Films that contain scandium, computed mean nearest-neighbour distance and surface energy

The table holds calculated mean nearest-neighbour distance and surface energy of 13 films that contain scandium. Method: SevenNet-0. Program: SevenNet.

```
crystal           crystal structure    film  mean nearest-neighbour distance (Å)  surface energy (J/m²)
ScBN2(001)                     C2/m  14.6 Å                                1.634                  0.747
ScAlO3(11-20)                   R3c   5.1 Å                                1.887                  1.314
ScGa2InO6(10-10)              P-3m1   8.6 Å                                1.965                  0.856
ScGaO3(10-10)              P6_3/mmc   8.6 Å                                1.979                  0.702
YScAlInN4(010)                   Cm   8.8 Å                                1.991                  0.963
Sc2O3(10-11)                  P-3m1  10.3 Å                                2.002                  1.452
ScAlN2(010)                    C2/m   7.6 Å                                2.014                  2.379
ScN(001)                  rock salt  11.2 Å                                2.215                  1.131
ScCo2Si2(100)                I4/mmm   7.5 Å                                2.369                  1.875
ScNi2Sb(110)                Heusler   4.4 Å                                2.505                  0.667
ScTaCo2(110)                 P4/mmm   8.7 Å                                2.539                  1.293
ScAlCdAg(110)                 F-43m   7.0 Å                                2.871                  0.945
MgSc(110)                 CsCl type   7.6 Å                                3.058                  0.818
```

In this table, the surface energy does not follow the mean nearest-neighbour distance in any clear way. MgSc(110) has the largest mean nearest-neighbour distance in the table, 3.058 Å. The smallest mean nearest-neighbour distance belongs to ScBN2(001), with 1.634 Å.